### Results for crystals of space group F-43m: Fermi velocity and volume per atom

Calculations with PBE in SIESTA yield the Fermi velocity and volume per atom for 8 crystals of space group F-43m. These values make up the table.

| crystal | mean Fermi velocity (×10⁵ m/s) | volume per atom (Å³) |
|---|---|---|
| Cu2PdSn | 10.26 | 15.471 |
| MgAgAuSn | 8.80 | 20.125 |
| LaCdCuPd | 5.47 | 21.267 |
| LaCdCuAu | 4.39 | 22.126 |
| MnCoNiSn | 3.25 | 13.954 |
| MnCoNiPb | 3.23 | 14.881 |
| MnCoNiSi | 2.98 | 11.482 |
| MnCoNiGe | 2.91 | 12.197 |

The Fermi velocity ranges from 2.91 ×10⁵ m/s for MnCoNiGe to 10.26 ×10⁵ m/s for Cu2PdSn. The Fermi velocity and the volume per atom mostly rise together in this table.

Cu2PdSn and LaCdCuAu form an exception. The Fermi velocity of Cu2PdSn (10.26 ×10⁵ m/s) is higher than that of LaCdCuAu (4.39 ×10⁵ m/s). Even so, the volume per atom of Cu2PdSn (15.471 Å³) is smaller than that of LaCdCuAu (22.126 Å³). In the series MnCoNiSi 2.98 ×10⁵ m/s, MnCoNiGe 2.91 ×10⁵ m/s, MnCoNiSn 3.25 ×10⁵ m/s, MnCoNiPb 3.23 ×10⁵ m/s, in which one element descends its group, the Fermi velocity rises at some steps and falls at others.